We compute the distance to the site's neighbours and change in volume per atom of 11 point defects in crystals that contain sulfur with r2SCAN+rVV10, using the unnamed plane-wave code, and collect the results in the table below.

```
crystal    crystal structure                      defect  mean distance to neighbours (Å)  change in volume (%)
As2S3                   C2/m                      25% Sn                           2.6002                 3.424
CuInS2                 I-42d  Ni-doped, cell of 40 atoms                           2.2492                -2.076
TiS2               CdI2 type                      25% Br                           2.6315                 4.606
WMoS4                  P-3m1  Nb-doped, cell of 36 atoms                           2.4442                 0.406
FePS                  P2_1/c                      25% Si                           2.2933                 1.788
Cu2ZnSnS4                I-4  Ca-doped, cell of 32 atoms                           2.6485                 4.497
WS2                 P6_3/mmc  Mg-doped, cell of 24 atoms                           2.4803                 1.839
PdSeS                 P2_1/c  As-doped, cell of 24 atoms                           2.3912                -3.988
ZnS                   P6_3mc  Se-doped, cell of 36 atoms                           2.6319                 1.991
ZnCd3SeS3               Pmm2  As-doped, cell of 32 atoms                           2.5262                 0.683
HfS2               CdI2 type  Ir-doped, cell of 27 atoms                           2.4330                -2.374
```

A larger change in volume per atom mostly goes with a larger distance to the site's neighbours in this set. One exception is Ni-doped CuInS2: its change in volume per atom is larger than that of As-doped PdSeS (-2.076 % against -3.988 %), yet its distance to the site's neighbours is smaller (2.2492 Å against 2.3912 Å). The change in volume per atom ranges from -3.988 % for As-doped PdSeS to 4.606 % for TiS2 with 25% Br.